### Elastic constant C12, mean nearest-neighbour distance and elastic constant C44 across crystals that contain cadmium

Below, 17 crystals that contain cadmium are compared by their elastic constant C12, mean nearest-neighbour distance and elastic constant C44. Every entry is a calculated result, obtained with MACE-MPA-0 in MACE 0.3.16.

| crystal | C12 (GPa) | mean nearest-neighbour distance (Å) | C44 (GPa) |
|---|---|---|---|
| Li3Cd (Fm-3m) | 16.25 | 2.894 | 23.7 |
| BaAlCdSi2 (P3m1) | 25.89 | 2.749 | 19.7 |
| Cd6SeS5 (P3m1) | 43.35 | 2.586 | 12.0 |
| HgCdTe2 (P4/mmm) | 35.91 | 3.082 | 13.6 |
| PrMg2Cd (Heusler) | 28.42 | 3.151 | 33.9 |
| Mg10CdPb (P-62m) | 28.24 | 3.154 | 14.9 |
| Mg4CdO5 (R-3m) | 83.34 | 2.157 | 76.5 |
| MgZn4CdO6 (R3) | 96.07 | 2.011 | 30.4 |
| Mg2CdAu (Heusler) | 55.43 | 2.922 | 40.0 |
| Ta2Cd2O7 (Fd-3m) | 111.95 | 2.067 | 88.2 |
| Cd4SiSnO8 (I-4) | 66.18 | 1.935 | 24.0 |
| HfCdO3 (R32) | 119.44 | 2.126 | 33.8 |
| TiCdB2O6 (R-3) | 109.13 | 1.542 | 41.8 |
| ScAl3Cd2O8 (R-3m) | 101.42 | 1.992 | 54.6 |
| Ti2CdHg (Heusler) | 97.58 | 2.911 | 75.0 |
| CdCu2O3 (P3m1) | 94.48 | 2.023 | 8.4 |
| Mg2CdAsP (P-4m2) | 32.60 | 2.688 | 26.5 |

- The elastic constant C12 ranges from 16.25 GPa for Li3Cd to 119.44 GPa for HfCdO3.
- Where the mean nearest-neighbour distance is larger, the elastic constant C12 is mostly lower.
- The tendency does not hold for HfCdO3 and Cd4SiSnO8: HfCdO3 has the larger mean nearest-neighbour distance, 2.126 Å against 1.935 Å, but a higher elastic constant C12, 119.44 GPa against 66.18 GPa.
- Mg2CdAu and Ti2CdHg have nearly the same mean nearest-neighbour distance, at 2.922 Å and 2.911 Å. Their elastic constants C12, however, differ clearly: 55.43 GPa and 97.58 GPa.
- Averaged over the 8 crystals that contain oxygen, the elastic constant C12 is 97.75 GPa. The remaining crystals average 40.41 GPa.